Using the unnamed code with r2SCAN, we calculated the maximum gap near the Fermi level and maximum atomic spin moment of 6 phosphorus-doped crystals. Here are the numbers.

<table>
<tr><th>crystal</th><th>crystal structure</th><th>defect</th><th>max. gap near the Fermi level (eV)</th><th>max. spin moment of an atom (μB)</th></tr>
<tr><td>TiSiC2</td><td>R3m</td><td>P-doped, cell of 48 atoms</td><td>0.64</td><td>0.10</td></tr>
<tr><td>LiC2O2</td><td>C2/m</td><td>P-doped, cell of 50 atoms</td><td>1.17</td><td>0.14</td></tr>
<tr><td>InGaZnO4</td><td>R3m</td><td>P-doped, cell of 28 atoms</td><td>0.46</td><td>0.28</td></tr>
<tr><td>LaGaS2O</td><td>Pbcm</td><td>P-doped, cell of 40 atoms</td><td>1.66</td><td>0.33</td></tr>
<tr><td>CsIO3</td><td>R3m</td><td>P-doped, cell of 45 atoms</td><td>1.30</td><td>0.41</td></tr>
<tr><td>Sr2Hf3O8</td><td>C2/m</td><td>P-doped, cell of 26 atoms</td><td>2.09</td><td>0.53</td></tr>
</table>

The largest maximum atomic spin moment in the table belongs to P-doped Sr2Hf3O8 (0.53 μB), and the smallest to P-doped TiSiC2 (0.10 μB). The maximum atomic spin moment and the maximum gap near the Fermi level mostly move together here. A crystal with a larger maximum atomic spin moment usually also has a larger maximum gap near the Fermi level. For P-doped InGaZnO4 against P-doped TiSiC2 it works the other way: the larger maximum atomic spin moment belongs to P-doped InGaZnO4 (0.28 μB against 0.10 μB), but the maximum gap near the Fermi level of P-doped InGaZnO4 is smaller (0.46 eV against 0.64 eV).